## Distance to the site's neighbours and change in volume per atom across point defects in crystals that contain zinc

Here are 10 point defects in crystals that contain zinc with their distance to the site's neighbours and change in volume per atom. These values come from PBEsol calculations run in the unnamed plane-wave code.

```
crystal         crystal structure                      defect  mean distance to neighbours (Å)  change in volume (%)
Zn4Cd8Te4Se5S3                 P1                    6.25% Au                             2.69                -0.971
ZrZn2                 cubic Laves  Cd-doped, cell of 24 atoms                             2.64                 1.793
ZnSnP2                      I-42d  Mg-doped, cell of 40 atoms                             2.51                -0.455
ZnS                   zinc blende                    6.25% Au                             2.43                 0.716
CdZnS2                        R3m  Ga-doped, cell of 32 atoms                             2.41                 1.362
Zn2Ni2SbAs                   P4mm  Si-doped, cell of 24 atoms                             2.40                 1.494
Mg5ZnO6                      Amm2  In-doped, cell of 48 atoms                             2.15                 2.290
Ba3ZnN2O                   P4/mmm   P-doped, cell of 28 atoms                             2.11                 3.928
Zn3TeO6                        R3                    8.33% Fe                             2.06                 0.676
Mg2ZnCd3O6                     Cm  Ni-doped, cell of 24 atoms                             1.94                -3.225
```

There is no clear trend linking change in volume per atom and distance to the site's neighbours among the entries here. The 3 crystals that contain cadmium have a mean change in volume per atom of -0.945 %, and the rest have a mean of 1.492 %. Of all the entries, Ni-doped Mg2ZnCd3O6 has the smallest change in volume per atom (-3.225 %), while P-doped Ba3ZnN2O has the largest (3.928 %).